The following table collects the calculated shear modulus, minimum optical phonon frequency and density of 14 crystals that contain indium. The calculations were carried out in UPET at the PET-OMat-S level. No calculation enters the mean atomic mass, which is given by the formula of each crystal.

```
crystal	structure	mean atomic mass (u)	shear modulus (GPa)	min. optical phonon at Γ (cm⁻¹)	density (g/cm³)
Ga4InN5	Immm	46.37	106	-223.6	7.343
AlIn2SbN2	Pm	67.73	22	25.4	5.684
Al2In4Sb3P3	Cm	80.95	26	31.4	4.635
In4SbP2N	P-4m2	82.12	24	38.3	5.342
GaIn2Sb2As	I-4m2	102.97	22	43.4	5.341
In4SbAsP2	Pmm2	89.74	26	44.5	5.034
Hf4AlInC2	P-6m2	109.97	91	46.0	10.587
GaIn2As2N	Imm2	77.20	31	46.3	5.729
YIn7N8	P4/mmm	62.79	93	58.2	7.825
MnInGe	P4/nmm	80.80	41	72.1	7.535
Zr2GaInN4	Cmmm	52.88	69	78.6	7.176
ScInPN	P3m1	51.19	29	90.6	4.292
Sc2AlIn2N5	C2/m	41.66	111	105.2	5.983
YSc2InN4	Cm	43.71	102	118.1	5.704
```

Crystals with a higher shear modulus tend to have a higher density as well. The tendency does not hold for ScInPN and AlIn2SbN2. With a shear modulus of 29 GPa, ScInPN exceeds AlIn2SbN2 (22 GPa), but the density of ScInPN, 4.292 g/cm³, is lower than that of AlIn2SbN2, 5.684 g/cm³. Averaged over the 5 crystals that contain antimony, the shear modulus is 24 GPa, compared with 75 GPa for the others. Negative values among the phonon frequencies in the table stand for imaginary frequencies, and these mark the structure as unstable in its present form.